## Cadmium-doped crystals: change in volume per atom and substitution energy

I ran PBEsol calculations in the unnamed code for 17 cadmium-doped crystals. The table gives the resulting change in volume per atom and substitution energy for each of them.

```
crystal    crystal structure                                                                 defect  change in volume (%)  substitution energy (eV)
Ta2O5                   C2/c                                             Cd-doped, cell of 28 atoms                   2.4                      12.1
AlIn3N4                P-43m                                             Cd-doped, cell of 32 atoms                   2.7                       4.9
ScTlS2              P6_3/mmc     Cd-doped, +1% biaxial strain in the (0001) plane, cell of 32 atoms                  -0.7                       4.5
GaN              zinc blende                                             Cd-doped, cell of 32 atoms                   2.1                       3.7
AlNi7                  Fm-3m                                             Cd-doped, cell of 32 atoms                   1.7                       2.4
CaPd5                 P6/mmm                                             Cd-doped, cell of 36 atoms                  -0.6                       2.3
CuBC4N4                P-43m                                             Cd-doped, cell of 40 atoms                   4.0                       2.3
Nb3Sn                  Pm-3n                                             Cd-doped, cell of 32 atoms                  -0.2                       1.7
GaP                 wurtzite  Cd-doped, −0.75% biaxial strain in the (0001) plane, cell of 36 atoms                   0.8                       1.5
LaAlNi4                P-6m2                                             Cd-doped, cell of 36 atoms                   1.2                       1.5
Ga2S3                   P6_1                                             Cd-doped, cell of 30 atoms                   1.7                       1.2
Zn3N2                   Ia-3                                             Cd-doped, cell of 40 atoms                   1.6                       1.1
AuSn               NiAs type                                             Cd-doped, cell of 32 atoms                   0.8                       0.5
Cu2ZnSnS4                I-4                                             Cd-doped, cell of 32 atoms                  -0.2                       0.4
ZnSnAs2                I-42d                                             Cd-doped, cell of 32 atoms                   1.4                       0.3
In2Ag                 I4/mcm                                             Cd-doped, cell of 24 atoms                   1.4                       0.3
Cu2GeS3                 Imm2                                             Cd-doped, cell of 30 atoms                   3.0                       0.1
```

Among these crystals, knowing the substitution energy tells me little about the change in volume per atom. Of all entries, Cd-doped Ta2O5 has the highest substitution energy, at 12.1 eV, and Cd-doped Cu2GeS3 the lowest, at 0.1 eV. I treat the defects as neutral and take the pure elements as the source and sink for exchanged atoms.